Band gap and mean nearest-neighbour distance for a set of crystals of space group Cm

This table gives the band gap and mean nearest-neighbour distance of 18 crystals of space group Cm. The figures were calculated, using SCAN within VASP 6.6.1.

```
crystal       band gap (eV)  mean nearest-neighbour distance (Å)
Si6GeSn5               0.15                                 2.46
Ga5InSb3As3            0.00                                 2.52
Si9Ge                  0.80                                 2.35
Al3Ga2InP2N4           0.21                                 2.02
ScAlIn2O6              2.84                                 1.98
KPTeH2O3               3.45                                 1.55
Al3Ga2InP6             1.82                                 2.37
ScIn3O6                2.38                                 2.07
YSc3AlN5               0.80                                 2.14
Hg7Te5SeS              0.00                                 2.71
Si3GeSnPb3             0.00                                 2.56
GaIn5As3P3             0.42                                 2.52
SiGe                   0.68                                 2.38
Si2Ge3Sn3              0.00                                 2.51
Si9Sn                  0.53                                 2.37
WMoSi2Ge2              0.00                                 2.60
Ga4In2As3P3            0.82                                 2.43
ScAl3O6                4.89                                 1.86
```

The band gap and the mean nearest-neighbour distance tend to move in opposite directions: a larger band gap mostly goes with a smaller mean nearest-neighbour distance. One case running against this is Ga4In2As3P3, whose band gap (0.82 eV) exceeds that of Al3Ga2InP2N4 (0.21 eV) while its mean nearest-neighbour distance (2.43 Å) is larger than that of Al3Ga2InP2N4 (2.02 Å). Of the crystals in the table, 4 contain oxygen. Their band gap averages 3.39 eV, against 0.45 eV for the others.